Maximum atomic spin moment and density of states near the Fermi level across a set of crystals of space group P4/nmm

In VASP 6.6.1, with PBEsol, the maximum atomic spin moment and density of states near the Fermi level were calculated for 11 crystals of space group P4/nmm, and the table reports the results.

```
crystal   max. spin moment of an atom (μB)  DOS within 0.2 eV of the Fermi level (states/eV per atom)
MgMnSb2                               3.14                                                      0.541
RbMnP                                 1.66                                                      0.812
CrWAsO                                2.94                                                      0.290
ThCo2As2                              0.72                                                      0.417
MnCuAs                                2.96                                                      0.675
MnFe                                  2.13                                                      1.320
LaCoSi                                0.36                                                      0.512
SrMnPb2                               3.55                                                      0.718
SmSbTe                                5.31                                                      3.119
VMnAs                                 2.44                                                      1.126
CeCoSi                                0.61                                                      1.615
```

Between the maximum atomic spin moment and the density of states near the Fermi level, no clear relation can be seen in these results.